## Films with (10-10) faces: minimum direct gap and surface energy

Listed are 10 films with (10-10) faces together with their minimum direct gap and surface energy. The numbers come from calculations with PBE, run in GPAW 26.7.0.

| crystal | crystal structure | film | minimum direct gap (eV) | surface energy (J/m²) |
|---|---|---|---|---|
| TiSiC2(10-10) | P6_3mc | 8.3 Å | 0.56 | 1.754 |
| InP(10-10) | wurtzite | 14.5 Å | 0.85 | 0.520 |
| HgTe(10-10) | P3_121 | 10.9 Å | 0.93 | 0.131 |
| HgS(10-10) | wurtzite | 3.7 Å | 0.96 | 0.109 |
| PbSnS2(10-10) | R-3m | 3.6 Å | 1.00 | 0.360 |
| CdS(10-10) | wurtzite | 18.2 Å | 1.27 | 0.326 |
| GaAs(10-10) | wurtzite | 3.5 Å | 1.80 | 0.401 |
| AlP(10-10) | wurtzite | 16.8 Å | 1.94 | 0.789 |
| Si5SnC6(10-10) | P31m | 9.5 Å | 2.15 | 2.362 |
| CsInI2(10-10) | P-3m1 | 17.9 Å | 2.56 | 0.069 |

If you sort the entries by minimum direct gap, the surface energy does not follow any clear pattern.